For 17 crystals that contain molybdenum, the following table gives the density and mean nearest-neighbour distance. These values come from calculations with r2SCAN-L, carried out in VASP 6.6.1. The column for mean atomic mass stands apart from the rest, because it is determined by the formula rather than obtained from the calculations.

\begin{tabular}{lrrr}
\hline
crystal & density (g/cm³) & mean atomic mass (u) & mean nearest-neighbour distance (Å) \\
\hline
Al5Mo (R32) & 4.25 & 38.5 & 2.706 \\
VMoSi2C4 (P3m1) & 4.66 & 31.4 & 1.907 \\
Mg2CrMoN4 (P-3m1) & 5.72 & 31.6 & 2.084 \\
CrMoP2 (P-6m2) & 6.45 & 52.5 & 2.379 \\
BaMoO3 (cubic perovskite) & 7.04 & 56.3 & 2.192 \\
MoP (NiAs type) & 7.20 & 63.5 & 2.466 \\
Ba2WMoO6 (Fm-3m) & 7.94 & 65.0 & 2.172 \\
Mo2SiGe3 (Amm2) & 8.17 & 73.0 & 2.646 \\
AlCu2Mo3 (P4/mmm) & 8.58 & 73.7 & 2.655 \\
MoGe (P2\_13) & 9.02 & 84.3 & 2.505 \\
Mo3Sn (Pm-3n) & 10.10 & 101.6 & 2.632 \\
HfMo2N (Cmmm) & 10.91 & 96.1 & 2.150 \\
HfMo2 (cubic Laves) & 11.38 & 123.5 & 2.827 \\
TiTa2Mo3 (P4/mmm) & 11.68 & 116.3 & 2.775 \\
Ta2NbMo3 (P4/mmm) & 12.22 & 123.8 & 2.794 \\
W3Mo2C5 (P-6m2) & 12.69 & 80.3 & 2.205 \\
Ta2WMo3 (P4/mmm) & 13.94 & 138.9 & 2.769 \\
\hline
\end{tabular}

On the whole, the density and the mean atomic mass rise together: where the density is higher, the mean atomic mass is mostly higher too, with some exceptions. Compare W3Mo2C5 with Mo3Sn: W3Mo2C5 has the higher density, 12.69 g/cm³ against 10.10 g/cm³, while its mean atomic mass of 80.3 u is lower than the 101.6 u of Mo3Sn. One might expect the heavier atoms of Mo3Sn to make it the denser crystal, but Mo3Sn is in fact less dense than W3Mo2C5. Each of its atoms occupies more space, 16.704 Å³ compared with 10.510 Å³, and because density is mean atomic mass over volume per atom, this larger volume outweighs the greater mass. Ta2WMo3 stands out with a density of 13.94 g/cm³, the highest in the table, while the density of Al5Mo, at 4.25 g/cm³, is the lowest.